For 14 crystals of space group R-3m, we calculated the densities of states near the Fermi level with LDA in FLEUR MaX-R8.1, and the results are listed in the table. Before these calculations, the structures had been relaxed with PBE+D3(BJ), which is not the method used for the values here. Unlike the other columns, the mean atomic mass needs no calculation, since the formula alone fixes it.

| crystal | mean atomic mass (u) | DOS within 0.2 eV of the Fermi level (states/eV per atom) |
|---|---|---|
| YCl | 62.2 | 1.571 |
| Sc2Sb2Te3 | 102.3 | 1.003 |
| TaO2 | 71.0 | 0.706 |
| TaTe2 | 145.4 | 0.652 |
| BiTe | 168.3 | 0.635 |
| Mo3Se4 | 86.2 | 0.587 |
| TaSe2 | 113.0 | 0.531 |
| TaS2 | 81.7 | 0.486 |
| CoNiO4 | 30.3 | 0.466 |
| Ga2Te2Se | 94.7 | 0.405 |
| Pt3Te4 | 156.5 | 0.331 |
| Ca2N | 31.4 | 0.316 |
| In2Te3 | 122.5 | 0.295 |
| Sc2Te2Se | 84.8 | 0.134 |

- Of all the crystals listed, YCl has the highest density of states near the Fermi level (1.571 states/eV per atom) and Sc2Te2Se the lowest (0.134 states/eV per atom).
- For this set of crystals, density of states near the Fermi level and mean atomic mass appear to be unrelated.
- The series TaO2 0.706 states/eV per atom, TaS2 0.486 states/eV per atom, TaSe2 0.531 states/eV per atom, TaTe2 0.652 states/eV per atom changes one element within its group, and the density of states near the Fermi level goes up at some steps and down at others.